Calculated density and volume per atom across crystals of space group P6/mmm

For 10 crystals of space group P6/mmm, we calculated density and volume per atom with AM05 as implemented in VASP 6.6.1, and the results are collected below.

\begin{tabular}{lrr}
\hline
crystal & density (g/cm³) & volume per atom (Å³) \\
\hline
Hg & 13.28 & 25.07 \\
ThLaAg4 & 9.81 & 22.65 \\
ThAu2 & 15.87 & 21.83 \\
Hf & 13.91 & 21.31 \\
In2Ni3Sn & 8.70 & 16.68 \\
LaCu5 & 8.31 & 15.21 \\
AlP2 & 3.33 & 14.78 \\
YCu5 & 7.85 & 14.34 \\
YCo5 & 8.12 & 13.07 \\
MnB2 & 5.74 & 7.39 \\
\hline
\end{tabular}

There is a clear tendency in the table for a higher density to come with a larger volume per atom. Look at ThAu2 and Hg to see that the rule is not strict: ThAu2 has a higher density (15.87 g/cm³ against 13.28 g/cm³), but a smaller volume per atom (21.83 Å³ against 25.07 Å³). To get the density, divide the mean atomic mass (in u) by the volume per atom (in Å³) and multiply by 1.6605. The result is in g/cm³. At one end of the density range we find ThAu2 with 15.87 g/cm³, and at the other end AlP2 with 3.33 g/cm³.